Table of density, formation energy and mean nearest-neighbour distance for crystals that contain tellurium

For 10 crystals that contain tellurium, we calculated the density, formation energy and mean nearest-neighbour distance with PBEsol in CP2K 2026.2, and the results are listed in the table. Do not confuse the mean atomic mass with the calculated values. It is taken from the formula.

```
crystal     structure  mean atomic mass (u)  density (g/cm³)  formation energy (eV/atom)  mean nearest-neighbour distance (Å)
Au2SnPbTe4        I-4                 153.8             7.02                       0.029                               2.8044
Cu2HgPbTe4      I-42m                 130.7             6.91                      -0.168                               2.6610
Sn5Te3Se2        R-3m                 113.4             6.20                      -0.371                               3.1054
Sb4Te3Se3          Cm                 110.7             6.28                      -0.009                               2.8437
NbTe        NiAs type                 110.3             8.53                      -0.107                               2.8142
Cd6Te3Se2S       C2/m                 103.9             6.95                      -0.341                               2.8529
TiTe        NiAs type                  87.7             6.95                      -0.618                               2.7799
TiSn3Te4S4       C2/m                  86.9             5.23                      -0.404                               2.6532
Ge4TeSe3          R3m                  81.9             5.67                      -0.239                               2.7067
Zn3Te2S          P3m1                  80.6             5.26                      -0.481                               2.4848
```

As a rule, the crystals with a higher mean atomic mass also have a higher formation energy, though the rule is not strict. The tendency does not hold everywhere. Take Cu2HgPbTe4 and Sb4Te3Se3: Cu2HgPbTe4 has the higher mean atomic mass, 130.7 u against 110.7 u, but its formation energy of -0.168 eV/atom is lower than the -0.009 eV/atom of Sb4Te3Se3.